**Table of distance to the site's neighbours and substitution energy for point defects in crystals that contain germanium**

Below are distance to the site's neighbours and substitution energy of 9 point defects in crystals that contain germanium. We calculated them with UPET 0.3.1 at the PET-OMat-S level.

<table>
<tr><th>crystal</th><th>crystal structure</th><th>defect</th><th>mean distance to neighbours (Å)</th><th>substitution energy (eV)</th></tr>
<tr><td>Si5GeC6</td><td>P3m1</td><td>N-doped, cell of 48 atoms</td><td>1.9340</td><td>-1.020</td></tr>
<tr><td>MnGaGe</td><td>P4/nmm</td><td>Si-doped, cell of 24 atoms</td><td>2.5930</td><td>-0.233</td></tr>
<tr><td>Si3GeC2</td><td>Cmc2_1</td><td>N-doped, cell of 24 atoms</td><td>1.9395</td><td>0.087</td></tr>
<tr><td>CoGe</td><td>P2_13</td><td>Fe-doped, cell of 32 atoms</td><td>2.6558</td><td>0.248</td></tr>
<tr><td>GeP</td><td>–</td><td>As-doped, sheet, cell of 36 atoms</td><td>2.4091</td><td>0.675</td></tr>
<tr><td>ZnGeAs2</td><td>I-42d</td><td>Si-doped, +3% biaxial strain in the (001) plane, cell of 32 atoms</td><td>2.4100</td><td>0.931</td></tr>
<tr><td>SiGe</td><td>P1</td><td>In-doped, cell of 48 atoms</td><td>2.5759</td><td>0.944</td></tr>
<tr><td>Ge4Se3S</td><td>–</td><td>As-doped, sheet, cell of 32 atoms</td><td>2.5649</td><td>1.138</td></tr>
<tr><td>SiGe2Sn3N8</td><td>Pm</td><td>Sb-doped, cell of 42 atoms</td><td>2.0114</td><td>1.357</td></tr>
</table>

We see no clear pattern between distance to the site's neighbours and substitution energy in this set. The largest distance to the site's neighbours in the table belongs to Fe-doped CoGe, at 2.6558 Å. The smallest belongs to N-doped Si5GeC6, at 1.9340 Å. We treat the defects as neutral. Defect energies refer to exchange of atoms with the pure elements.